Extinction coefficient at 193 nm and onset of strong absorption for a set of crystals that contain tin

We calculate the extinction coefficient at 193 nm and onset of strong absorption of 14 crystals that contain tin. We use r2SCAN (shifted to the HSE06 gap) and run the calculations in VASP. The table below shows the results. No calculation gives the mean atomic mass. We take it from the formula.

```
crystal       structure  mean atomic mass (u)  extinction coefficient at 193 nm  onset of absorption above 10 per μm (eV)
Si3Sn3N8             Pm                  39.5                               0.7                                     4.355
TiSnBr6           Fm-3m                  80.8                               0.7                                     2.725
TiSnF6            Fm-3m                  35.1                               1.0                                     5.509
ZrSnPb2O6        P4/mmm                  72.0                               1.3                                     4.462
HfSnPb2O6        P4/mmm                  80.8                               1.3                                     4.490
MgAg2SnSe4          I-4                  84.3                               1.4                                     2.351
Ag2HgSnSe2S2       Amm2                  94.6                               1.4                                     2.043
Ca6SiSnO2        P4/mmm                  41.9                               1.5                                     0.665
Ca12Si3SnO4       Im-3m                  37.4                               1.5                                     0.692
Ca12SiSn3O4       Im-3m                  46.5                               1.6                                     0.650
Ca3SnO            Pm-3m                  51.0                               1.7                                     0.630
ZnIn2SnSb4        I-42m                 112.6                               2.3                                     1.550
CdSnP2            P-4m2                  73.3                               2.6                                     1.860
ZnBeSn2As4        I-42m                  76.4                               2.7                                     2.096
```

The onset of strong absorption ranges from 0.630 eV for Ca3SnO to 5.509 eV for TiSnF6. The extinction coefficient at 193 nm and the onset of strong absorption tend to move in opposite directions. A higher extinction coefficient at 193 nm usually goes with a lower onset of strong absorption. Ca6SiSnO2 has an extinction coefficient at 193 nm of 1.5 and an onset of strong absorption of 0.665 eV. ZnBeSn2As4 has a higher extinction coefficient at 193 nm, 2.7. Its onset of strong absorption, 2.096 eV, is nonetheless higher. This pair goes against the trend. The mean onset of strong absorption is 0.659 eV for the 4 crystals that contain calcium and 3.144 eV for all others.